**Films that contain strontium compared by surface energy and electron affinity**

Take 13 films that contain strontium. Their surface energy and electron affinity, as listed below, were obtained from PBEsol calculations in the unnamed plane-wave code.

<table>
<tr><th>crystal</th><th>crystal structure</th><th>film</th><th>surface energy (J/m²)</th><th>electron affinity (eV)</th></tr>
<tr><td>SrCaTi2O6(100)</td><td>I-42m</td><td>10.8 Å</td><td>1.012</td><td>3.68</td></tr>
<tr><td>SrAgBiSe3(010)</td><td>P2_1/m</td><td>10.4 Å</td><td>0.524</td><td>4.03</td></tr>
<tr><td>Sr2TiO4(100)</td><td>I4/mmm</td><td>7.7 Å</td><td>1.023</td><td>1.66</td></tr>
<tr><td>SrBiIO2(100)</td><td>Cmcm</td><td>5.9 Å</td><td>0.741</td><td>3.73</td></tr>
<tr><td>SrN6(010)</td><td>Fddd</td><td>8.6 Å</td><td>0.351</td><td>2.16</td></tr>
<tr><td>SrGeF6(110)</td><td>Fm-3m</td><td>8.9 Å</td><td>0.548</td><td>3.18</td></tr>
<tr><td>Sr2ZnAsP(110)</td><td>Cmc2_1</td><td>12.2 Å</td><td>0.954</td><td>2.01</td></tr>
<tr><td>Sr2GaSbO6(100)</td><td>I4/m</td><td>11.0 Å</td><td>1.238</td><td>4.98</td></tr>
<tr><td>Sr2HfSiO6(110)</td><td>Fm-3m</td><td>10.9 Å</td><td>2.431</td><td>3.73</td></tr>
<tr><td>SrCaSbI(110)</td><td>P4/mmm</td><td>13.2 Å</td><td>0.276</td><td>3.24</td></tr>
<tr><td>Sr3SiO(001)</td><td>Pnma</td><td>14.1 Å</td><td>0.634</td><td>1.66</td></tr>
<tr><td>SrCl2(100)</td><td>Pnnm</td><td>6.6 Å</td><td>0.260</td><td>2.37</td></tr>
<tr><td>Sr2MgSb2(110)</td><td>Cmc2_1</td><td>9.2 Å</td><td>0.828</td><td>2.34</td></tr>
</table>

Compare SrCaTi2O6(100) and Sr2HfSiO6(110). Their electron affinity is nearly the same, 3.68 eV and 3.73 eV. Their surface energy is clearly different, 1.012 J/m² and 2.431 J/m². Now compare the electron affinity with the surface energy. In this table there is no clear relation between them.